## Values of volume per atom and density in crystals of space group Im-3m that contain phosphorus

This entry gives the calculated volume per atom and density for 9 crystals of space group Im-3m that contain phosphorus, obtained with PBE in VASP 6.6.1. The mean atomic mass listed here derives from the formula and needs no calculation.

```
crystal  volume per atom (Å³)  density (g/cm³)  mean atomic mass (u)
Si2P3                   35.18                1                 29.82
Sn4P                    29.15                6                101.16
SnP4                    22.24                4                 48.52
Ga4P                    20.58                5                 61.97
Al4P                    19.35                2                 27.78
GeP4                    18.91                3                 39.31
Si4P                    16.96                3                 28.66
P4C                     13.39                3                 27.18
P3C                     11.90                4                 26.23
```

In most pairs of crystals, the one with the larger volume per atom also has the higher mean atomic mass. Against the trend, the mean atomic mass of Si2P3 is lower than that of Ga4P, 29.82 u against 61.97 u, although its volume per atom is larger, 35.18 Å³ against 20.58 Å³. Si2P3 shows the largest volume per atom in the table, at 35.18 Å³, while P3C shows the smallest volume per atom, at 11.90 Å³. Volumes from PBE tend to come out slightly larger than measured ones, which makes the densities slightly too low.